This table covers 6 crystals with the Heusler structure. It shows density of states near the Fermi level and lattice parameter a. These were computed with revPBE, using SIESTA.

```
crystal  DOS within 0.2 eV of the Fermi level (states/eV per atom)  a (Å)
TiMn2Mo                                                      0.367   5.99
TiCr2Mo                                                      1.050   6.07
TiRe2Mo                                                      0.392   6.28
Ni2AuPb                                                      0.776   6.33
Ni2AuBi                                                      0.620   6.37
ScRuGe2                                                      0.592   6.42
```

Knowing the density of states near the Fermi level of a crystal here does not help to guess its lattice parameter a.